We calculate the effective electron mass, volume per atom and minimum direct gap of 13 crystals that contain nitrogen with LAK in VASP and collect the values in the table below.

| crystal | structure | electron mass (mₑ) | volume per atom (Å³) | minimum direct gap (eV) |
|---|---|---|---|---|
| Li4IN | R-3m | 0.42 | 16.03 | 2.53 |
| YAlN2 | R3m | 0.27 | 14.48 | 3.13 |
| LaHfNO2 | Pmma | 0.57 | 14.34 | 1.80 |
| Y3Al2BN6 | P3m1 | 0.28 | 13.89 | 2.30 |
| GaInN2 | P-4m2 | 0.09 | 13.89 | 0.82 |
| In3BN4 | P3m1 | 0.08 | 13.82 | 0.51 |
| AlGaIn2N4 | Cm | 0.16 | 13.51 | 1.42 |
| AlGaInN3 | P3m1 | 0.18 | 12.77 | 1.42 |
| GaIn3N4 | R-3m | 0.11 | 12.13 | 0.94 |
| AlIn3B2N6 | Cm | 0.22 | 11.50 | 1.12 |
| Ga2InBN4 | Pm | 0.20 | 11.31 | 1.87 |
| InBN2 | P3m1 | 0.19 | 10.93 | 1.33 |
| Sc2InB2N5 | R-3m | 0.34 | 9.56 | 1.50 |

The minimum direct gap peaks at 3.13 eV for YAlN2 and bottoms out at 0.51 eV for In3BN4. In most pairs of crystals, the one with the larger effective electron mass also has the larger minimum direct gap. LaHfNO2 breaks the pattern relative to YAlN2. Its effective electron mass is larger (0.57 mₑ against 0.27 mₑ), and still its minimum direct gap is smaller (1.80 eV against 3.13 eV). The 9 crystals that contain indium have a mean minimum direct gap of 1.21 eV, the others one of 2.44 eV.